## Computed band gap, maximum zone-centre phonon frequency without LO shift and lattice parameter a for a set of crystals of space group P4/nmm

We compute the band gap, maximum zone-centre phonon frequency without LO shift and lattice parameter a of 10 crystals of space group P4/nmm with AM05, using SIESTA, and collect the results in the table below.

| crystal | band gap (eV) | max. phonon at Γ, no LO shift (cm⁻¹) | a (Å) |
|---|---|---|---|
| KCdSb | 0.00 | 150 | 4.7641 |
| NbSiAs | 0.00 | 435 | 3.4806 |
| KMgBi | 0.46 | 253 | 4.8896 |
| KMgAs | 1.25 | 299 | 4.5517 |
| KMgSb | 1.37 | 270 | 4.8000 |
| LaAgSO | 1.45 | 459 | 4.0548 |
| LaCuSO | 1.68 | 464 | 3.9609 |
| KMgP | 1.78 | 348 | 4.4524 |
| SnClF | 2.43 | 291 | 4.0179 |
| PbClF | 3.38 | 284 | 4.1167 |

The maximum zone-centre phonon frequency without LO shift and the lattice parameter a run in opposite directions: where the maximum zone-centre phonon frequency without LO shift is higher, the lattice parameter a is usually smaller. Compared with PbClF, KMgAs has a higher maximum zone-centre phonon frequency without LO shift (299 cm⁻¹ against 284 cm⁻¹), yet a larger lattice parameter a (4.5517 Å against 4.1167 Å), contrary to the trend. The maximum zone-centre phonon frequency without LO shift ranges from 150 cm⁻¹ for KCdSb to 464 cm⁻¹ for LaCuSO. We split the table into the 5 crystals that contain potassium and the others. Their mean maximum zone-centre phonon frequency without LO shift is 264 cm⁻¹ and 387 cm⁻¹, respectively.